Calculated values of net spin moment per atom and formation energy are given below for 8 crystals that contain sulfur. All calculations used PBEsol and were run in VASP 6.6.1.

```json
[
  {"crystal": "EuZrS2F2", "structure": "P4mm", "net moment per atom (μB)": 1.11, "formation energy (eV/atom)": -2.651},
  {"crystal": "NaLiMn4S8", "structure": "F-43m", "net moment per atom (μB)": 0.71, "formation energy (eV/atom)": -0.700},
  {"crystal": "La2MnCrS6", "structure": "Fm-3m", "net moment per atom (μB)": 0.68, "formation energy (eV/atom)": -1.274},
  {"crystal": "TiMnCu2S4", "structure": "I-42m", "net moment per atom (μB)": 0.62, "formation energy (eV/atom)": -0.703},
  {"crystal": "MnCoS2", "structure": "P-3m1", "net moment per atom (μB)": 0.55, "formation energy (eV/atom)": -0.524},
  {"crystal": "V4FeS8", "structure": "F-43m", "net moment per atom (μB)": 0.35, "formation energy (eV/atom)": -0.877},
  {"crystal": "CrRhS2O2", "structure": "Cmmm", "net moment per atom (μB)": 0.33, "formation energy (eV/atom)": -0.887},
  {"crystal": "TaFeS2O2", "structure": "P2/m", "net moment per atom (μB)": 0.00, "formation energy (eV/atom)": -1.348}
]
```

For this set of crystals, knowing the formation energy gives little guide to the net spin moment per atom. Averaged over the 4 crystals that contain manganese, the formation energy is -0.800 eV/atom. For the others the mean is -1.441 eV/atom. Of the crystals listed, MnCoS2 has the highest formation energy (-0.524 eV/atom) and EuZrS2F2 the lowest (-2.651 eV/atom). Calculations of this kind do not show whether all of these crystals can be made, and some exist only on paper.